Crystals of space group I-4m2 that contain phosphorus: elastic constant C33, linear thermal expansion coefficient at 300 K and estimated Vickers hardness

For 9 crystals of space group I-4m2 that contain phosphorus, the elastic constant C33, linear thermal expansion coefficient at 300 K and estimated Vickers hardness were calculated with PET-OMAD-S, using UPET 0.3.1, and the results are collected in the following table.

```
crystal    C33 (GPa)  linear thermal expansion at 300 K (×10⁻⁶/K)  estimated Vickers hardness (GPa)
In3SbP2           75                                         4.42                              3.52
In3As2P           79                                         5.07                              4.03
GaIn2AsP2         94                                         5.05                              4.68
AlIn4P5           95                                         4.72                              4.91
AlGa2SbP2         99                                         3.11                              5.38
Al2GaP3          120                                         3.47                              6.54
Al2BAsP2         173                                         3.97                              7.30
AlB2AsP2         231                                         4.15                             10.95
B3PN2            583                                         3.05                             35.27
```

Of the crystals listed, In3As2P has the largest linear thermal expansion coefficient at 300 K, 5.07 ×10⁻⁶/K, and B3PN2 the smallest, 3.05 ×10⁻⁶/K. In general, a higher elastic constant C33 goes together with a smaller linear thermal expansion coefficient at 300 K. AlB2AsP2 and AlGa2SbP2 form an exception: with elastic constant C33 values of 231 GPa and 99 GPa, the linear thermal expansion coefficient at 300 K of AlB2AsP2 (4.15 ×10⁻⁶/K) is larger than that of AlGa2SbP2 (3.11 ×10⁻⁶/K). A mean linear thermal expansion coefficient at 300 K of 4.81 ×10⁻⁶/K is found for the 4 crystals that contain indium, compared with 3.55 ×10⁻⁶/K for the rest.